## Substitution energy and distance to the site's neighbours computed for a set of point defects in crystals that contain aluminium

Below are the substitution energy and distance to the site's neighbours of 12 point defects in crystals that contain aluminium. They were calculated with VASP, using PBE.

```
crystal,crystal structure,defect,substitution energy (eV),mean distance to neighbours (Å)
TaAl5CuW,P4/mmm,"Zn-doped, cell of 32 atoms",-0.5,2.7856
Al2In3SbAs4,R3m,"Mg-doped, cell of 30 atoms",-0.1,2.6570
TiTaAl4,Imma,"Si-doped, cell of 24 atoms",0.1,2.7977
AlNi,R-3m,"Ge-doped, cell of 32 atoms",0.5,2.6240
Al2Ga3P5,R3m,"S-doped, cell of 30 atoms",0.5,2.4582
Al3InC3,P-6m2,"Pb-doped, cell of 28 atoms",0.7,2.2367
AlInAsP,P3m1,"Si-doped, cell of 36 atoms",1.4,2.4948
Al,P6_3/mmc,"Pb-doped, cell of 36 atoms",1.5,2.9937
Al4AsP3,R3m,"Ge-doped, cell of 32 atoms",1.9,2.4375
AlGaIn2O6,R3,"Si-doped, cell of 40 atoms",2.1,1.8606
Al3GaIn2N6,P3m1,"Cd-doped, cell of 48 atoms",3.3,2.2054
AlGaO3,Cm,"N-doped, cell of 30 atoms",4.5,1.8830
```

Substitution energy and distance to the site's neighbours tended to move in opposite directions: where the substitution energy was higher, the distance to the site's neighbours was mostly smaller. One exception was Pb-doped Al: its substitution energy was higher than that of Ge-doped AlNi (1.5 eV against 0.5 eV), yet its distance to the site's neighbours was larger (2.9937 Å against 2.6240 Å). The 4 crystals that contain gallium had a mean distance to the site's neighbours of 2.1018 Å, the others one of 2.6284 Å. At 2.9937 Å, Pb-doped Al showed the largest distance to the site's neighbours of the table. Si-doped AlGaIn2O6 showed the smallest distance to the site's neighbours, at 1.8606 Å. Defect energies were given for neutral defects, with atoms exchanged with the pure elements.